## Calculated maximum zone-centre phonon frequency without LO shift, volume per atom and bulk modulus, crystals that contain vanadium

This table holds maximum zone-centre phonon frequency without LO shift, volume per atom and bulk modulus of 18 crystals that contain vanadium. None of it is measured. I calculated everything with HSE06 in the unnamed code.

| crystal | max. phonon at Γ, no LO shift (cm⁻¹) | volume per atom (Å³) | bulk modulus (GPa) |
|---|---|---|---|
| TaVB4 (Pmma) | 966.4 | 8.41 | 315.6 |
| VMoSi2C4 (P3m1) | 847.3 | 10.98 | 236.4 |
| HfV3C4 (Pm-3m) | 837.4 | 9.67 | 303.2 |
| TaV3C4 (Pm-3m) | 791.4 | 9.39 | 339.7 |
| NbV3C4 (Pm-3m) | 763.6 | 9.37 | 334.8 |
| Ti2VC3 (P-3m1) | 733.6 | 9.49 | 299.8 |
| V3MoN4 (P-6m2) | 706.0 | 8.68 | 386.3 |
| NbVN2 (P3m1) | 680.8 | 11.56 | 260.0 |
| V3WSi2 (Fmm2) | 509.4 | 13.32 | 234.8 |
| V7Co (I4/mmm) | 337.8 | 12.49 | 221.0 |
| V2In (I4/mmm) | 327.9 | 15.72 | 149.0 |
| VRuGe (P-6m2) | 298.4 | 13.72 | 234.5 |
| VMo7 (P4/mmm) | 295.4 | 15.10 | 281.4 |
| VMo3 (Fm-3m) | 293.2 | 14.76 | 272.1 |
| NbVMo2 (P4/mmm) | 289.3 | 15.30 | 240.8 |
| V2FeMo (Heusler) | 288.3 | 12.71 | 248.8 |
| V6SnSb (Pm-3) | 276.5 | 14.65 | 192.7 |
| VAu3 (Cu3Au type) | 168.7 | 17.49 | 129.6 |

A higher maximum zone-centre phonon frequency without LO shift tends to go with a smaller volume per atom, though not in every case. One exception: VMoSi2C4 has a higher maximum zone-centre phonon frequency without LO shift than V3MoN4, 847.3 cm⁻¹ against 706.0 cm⁻¹, but its volume per atom is larger, 10.98 Å³ against 8.68 Å³.

V2In and V2FeMo break the tendency too. V2In has the higher maximum zone-centre phonon frequency without LO shift (327.9 cm⁻¹ against 288.3 cm⁻¹), yet its volume per atom is larger (15.72 Å³ against 12.71 Å³). I split the table: 5 crystals contain carbon, with a mean maximum zone-centre phonon frequency without LO shift of 794.7 cm⁻¹. The rest have a mean of 418.3 cm⁻¹. Of all entries, TaVB4 has the highest maximum zone-centre phonon frequency without LO shift (966.4 cm⁻¹) and VAu3 the lowest (168.7 cm⁻¹).